### Record of band gaps for crystals of three elements

For 10 crystals of three elements, the band gaps were calculated with PBE0 using VASP. The results are tabulated below. The calculations started from structures already relaxed with PBE. Mean atomic mass was not a result of the runs. It was worked out from each formula.

| crystal | band gap (eV) | mean atomic mass (u) |
|---|---|---|
| Na5AgF6 (P2/m) | 5.212 | 28.07 |
| TiSnS4 (I-4m2) | 1.976 | 49.14 |
| Li6BiP (P-6m2) | 1.324 | 35.20 |
| HfTiO4 (P2/c) | 5.149 | 48.39 |
| HfTi3O8 (I-42m) | 4.719 | 37.51 |
| TiSi2O6 (C222) | 6.576 | 22.23 |
| HfTiS4 (I-4m2) | 1.241 | 59.10 |
| Li8TiO6 (R-3) | 5.712 | 13.29 |
| TiSiO4 (F-43m) | 6.433 | 23.32 |
| LaScF6 (P2/m) | 8.004 | 37.23 |

At the top of the range for band gap stood LaScF6 with 8.004 eV, and at the bottom stood HfTiS4 with 1.241 eV. Crystals with a larger band gap mostly had a lower mean atomic mass. HfTiO4 and Li6BiP were one exception. Although HfTiO4 had the larger band gap (5.149 eV, against 1.324 eV for Li6BiP), its mean atomic mass of 48.39 u was higher than the 35.20 u of Li6BiP. Another exception was found for LaScF6 and Li8TiO6. LaScF6 showed a larger band gap than Li8TiO6, 8.004 eV against 5.712 eV, while its mean atomic mass was higher, 37.23 u against 13.29 u. Na5AgF6 and HfTiO4 had nearly the same band gap (5.212 eV and 5.149 eV) but clearly different values of mean atomic mass (28.07 u and 48.39 u). The mean band gap was 5.718 eV among the 5 crystals that contain oxygen and 3.551 eV among the rest.